The table below gives the densities of 10 crystals of space group P4/nmm that contain germanium, calculated with PBE in the unnamed plane-wave code. The mean atomic mass is simply derived from the formula and is not a calculated result.

```
crystal  mean atomic mass (u)  density (g/cm³)
GeSBr                      62            4.192
Ge2Cl                      60            4.589
KGe2                       61            3.645
Cd2Ge                      99            7.168
GeSn2O3                    60            5.616
TlGe                      139            8.059
WGe                       128           12.538
Ge                         73            5.831
Mo3Ge2                     87            7.944
HfGeF                      90            8.318
```

There is a general tendency for the density to be higher where the mean atomic mass is higher. This does not hold for GeSBr and GeSn2O3. The mean atomic mass of GeSBr is higher, at 62 u against 60 u, but its density is lower, at 4.192 g/cm³ against 5.616 g/cm³. GeSBr is less dense than GeSn2O3 even though its atoms are heavier. The reason is that they take up more room, with a volume per atom of 24.4 Å³ against 17.6 Å³.